## Shear modulus, Poisson's ratio and mean nearest-neighbour distance across crystals of space group Cm

What follows are the calculated shear modulus, Poisson's ratio and mean nearest-neighbour distance of 10 crystals of space group Cm. The method was PET-OMat-S, and the program was UPET 0.3.1. The mean atomic mass needs no simulation. Each formula determines it.

| crystal | mean atomic mass (u) | shear modulus (GPa) | Poisson's ratio | mean nearest-neighbour distance (Å) |
|---|---|---|---|---|
| ZnCdCu2O4 | 46.11 | 20.7 | 0.410 | 2.0011 |
| Au4As5P | 119.35 | 20.1 | 0.357 | 2.4310 |
| MgZnCd4Te6 | 108.74 | 13.9 | 0.328 | 2.7758 |
| Al3InSb3As | 79.50 | 26.1 | 0.274 | 2.6245 |
| TaNb3As2P2 | 83.93 | 97.5 | 0.265 | 2.5680 |
| Al5InAs3P3 | 47.28 | 39.9 | 0.263 | 2.4220 |
| Al2Ga2PN3 | 33.30 | 75.5 | 0.258 | 1.9957 |
| Al6As5P | 47.29 | 40.9 | 0.255 | 2.4419 |
| Al2Ga3As4P | 59.38 | 40.7 | 0.242 | 2.4454 |
| Si11Sn | 35.64 | 54.6 | 0.223 | 2.3754 |

Of all the crystals here, TaNb3As2P2 has the highest shear modulus, at 97.5 GPa. MgZnCd4Te6 has the lowest, at 13.9 GPa. The shear modulus and the Poisson's ratio mostly pull in opposite directions. A higher shear modulus usually comes with a lower Poisson's ratio. TaNb3As2P2 and Al2Ga3As4P break the pattern. The shear modulus of TaNb3As2P2, 97.5 GPa, is higher than the 40.7 GPa of Al2Ga3As4P. Even so, its Poisson's ratio is higher: 0.265 against 0.242. ZnCdCu2O4 and MgZnCd4Te6 likewise do not fit. The shear modulus of ZnCdCu2O4 (20.7 GPa) is higher than that of MgZnCd4Te6 (13.9 GPa). The Poisson's ratio of ZnCdCu2O4 (0.410) is nevertheless higher than that of MgZnCd4Te6 (0.328). The mean shear modulus comes to 52.4 GPa for the 6 crystals that contain phosphorus. It comes to 28.8 GPa for all the others.